On the maximum atomic spin moment and maximum gap near the Fermi level of point defects in crystals that contain oxygen

In this table you will find 13 point defects in crystals that contain oxygen. I computed their maximum atomic spin moment and maximum gap near the Fermi level with BLYP, running SIESTA 5.4.2. I should add that the structures themselves were relaxed earlier with r2SCAN, not with the method used for these values.

\begin{tabular}{lrrrr}
\hline
crystal & crystal structure & defect & max. spin moment of an atom (μB) & max. gap near the Fermi level (eV) \\
\hline
Mg2Al3GaO8 & R-3m & Al vacancy, cell of 27 atoms & 0.5 & 3.839 \\
LaAsO4 & I4\_1/a & Sn-doped, cell of 24 atoms & 0.1 & 3.810 \\
NaTi2BiO6 & R3 & Sb-doped, cell of 40 atoms & 0.2 & 2.558 \\
Lu2TaNbO8 & P2 & Br-doped, cell of 24 atoms & 0.7 & 3.147 \\
CdSiSnO5 & C2/c & Al-doped, cell of 32 atoms & 0.2 & 2.288 \\
MgTiO3 & C2/m & O vacancy (3-fold site), cell of 29 atoms & 0.7 & 2.199 \\
La2MgGeO6 & R-3 & In-doped, cell of 40 atoms & 0.1 & 4.291 \\
SnO2 & Pbcn & Sn vacancy, cell of 47 atoms & 0.7 & 0.754 \\
HfSn3O8 & C222 & 4.17\% N & 0.9 & 1.248 \\
Ba2SrWO6 & R-3 & W-on-Ba antisite, cell of 30 atoms & 1.4 & 1.352 \\
Li2TaNbO6 & R3 & Ni-doped, cell of 40 atoms & 1.2 & 1.235 \\
NaFeO2 & P4\_12\_12 & Ni-doped, cell of 32 atoms & 3.5 & 0.821 \\
MgAlInO4 & Imma & In vacancy, cell of 27 atoms & 0.4 & 2.756 \\
\hline
\end{tabular}

If I compare two crystals from the table, the one with the larger maximum atomic spin moment more often than not has the smaller maximum gap near the Fermi level. Compare the W-on-Ba antisite in Ba2SrWO6 and the Sn vacancy in SnO2. The maximum atomic spin moment is 1.4 μB for the W-on-Ba antisite in Ba2SrWO6 and 0.7 μB for the Sn vacancy in SnO2, the maximum gap near the Fermi level 1.352 eV and 0.754 eV. Here the crystal with the larger maximum atomic spin moment has the larger maximum gap near the Fermi level, contrary to the trend. Br-doped Lu2TaNbO8 and Al-doped CdSiSnO5 break the tendency too. I get a larger maximum atomic spin moment for Br-doped Lu2TaNbO8 (0.7 μB, compared with 0.2 μB for Al-doped CdSiSnO5), but the maximum gap near the Fermi level of Br-doped Lu2TaNbO8 is larger, at 3.147 eV compared with 2.288 eV.